Results for crystals that contain tellurium: maximum atomic spin moments

This table covers 10 crystals that contain tellurium. Their maximum atomic spin moments come from optB88-vdW calculations run in SIESTA 5.4.2. The crystal structures were relaxed beforehand with rev-vdW-DF2. The mean atomic mass comes from the chemical formula, not from the calculations.

```json
[
  {"crystal": "VTeSe", "structure": "P-3m1", "max. spin moment of an atom (μB)": 0.95, "mean atomic mass (u)": 85.8},
  {"crystal": "V4Te7Se", "structure": "P3m1", "max. spin moment of an atom (μB)": 1.11, "mean atomic mass (u)": 98.0},
  {"crystal": "VTe2", "structure": "P6_3/mmc", "max. spin moment of an atom (μB)": 1.10, "mean atomic mass (u)": 102.0},
  {"crystal": "CrTe2", "structure": "P-3m1", "max. spin moment of an atom (μB)": 2.92, "mean atomic mass (u)": 102.4},
  {"crystal": "Cr2PtTe4Se2", "structure": "P3m1", "max. spin moment of an atom (μB)": 3.05, "mean atomic mass (u)": 107.5},
  {"crystal": "V2W2Te5Se3", "structure": "P3m1", "max. spin moment of an atom (μB)": 1.01, "mean atomic mass (u)": 112.0},
  {"crystal": "VWTe3Se", "structure": "P3m1", "max. spin moment of an atom (μB)": 0.98, "mean atomic mass (u)": 116.1},
  {"crystal": "CoSb2Te4", "structure": "R-3m", "max. spin moment of an atom (μB)": 0.53, "mean atomic mass (u)": 116.1},
  {"crystal": "FeBiSbTe4", "structure": "R3m", "max. spin moment of an atom (μB)": 3.23, "mean atomic mass (u)": 128.1},
  {"crystal": "ReMoTe4", "structure": "P-6m2", "max. spin moment of an atom (μB)": 0.36, "mean atomic mass (u)": 132.1}
]
```

Across the table, the mean atomic mass says little about the maximum atomic spin moment. A mean maximum atomic spin moment of 1.03 μB holds for the 5 crystals that contain vanadium. The remaining ones average 2.02 μB. For VTe2, the mean atomic mass is 102.0 u and the maximum atomic spin moment 1.10 μB. For CrTe2, these are 102.4 u and 2.92 μB, close in the first but not in the second. The largest maximum atomic spin moment in the table belongs to FeBiSbTe4, at 3.23 μB, and the smallest to ReMoTe4, at 0.36 μB.